The following table contains calculated values of the cohesive energies for 10 crystals that contain zinc. The calculations were carried out in VASP with r2SCAN. All calculations were performed on structures previously relaxed with HSE06. The mean atomic mass is determined by the formula alone and does not come from the calculations.

```json
[
  {"crystal": "ZnCN2", "structure": "R-3m", "mean atomic mass (u)": 26.35, "cohesive energy (eV/atom)": 4.75},
  {"crystal": "ZnGeP2", "structure": "P-4m2", "mean atomic mass (u)": 49.99, "cohesive energy (eV/atom)": 3.29},
  {"crystal": "MgZnS2", "structure": "P3m1", "mean atomic mass (u)": 38.45, "cohesive energy (eV/atom)": 3.57},
  {"crystal": "ZnS", "structure": "wurtzite", "mean atomic mass (u)": 48.72, "cohesive energy (eV/atom)": 3.18},
  {"crystal": "ZnAlSbSe", "structure": "R3m", "mean atomic mass (u)": 73.27, "cohesive energy (eV/atom)": 3.06},
  {"crystal": "MgZnO2", "structure": "P3m1", "mean atomic mass (u)": 30.42, "cohesive energy (eV/atom)": 4.45},
  {"crystal": "ZnO", "structure": "wurtzite", "mean atomic mass (u)": 40.69, "cohesive energy (eV/atom)": 3.77},
  {"crystal": "ZnSiP2", "structure": "P-4m2", "mean atomic mass (u)": 38.85, "cohesive energy (eV/atom)": 3.59},
  {"crystal": "ZnInAsTe", "structure": "R3m", "mean atomic mass (u)": 95.68, "cohesive energy (eV/atom)": 2.73},
  {"crystal": "ZnInPTe", "structure": "R3m", "mean atomic mass (u)": 84.69, "cohesive energy (eV/atom)": 2.85}
]
```

Crystals with a higher cohesive energy mostly have a lower mean atomic mass. This does not hold for ZnO and MgZnS2. The cohesive energy of ZnO is higher (3.77 eV/atom against 3.57 eV/atom), but its mean atomic mass is higher (40.69 u against 38.45 u). Of the crystals listed, ZnCN2 has the highest cohesive energy, at 4.75 eV/atom, and ZnInAsTe the lowest, at 2.73 eV/atom.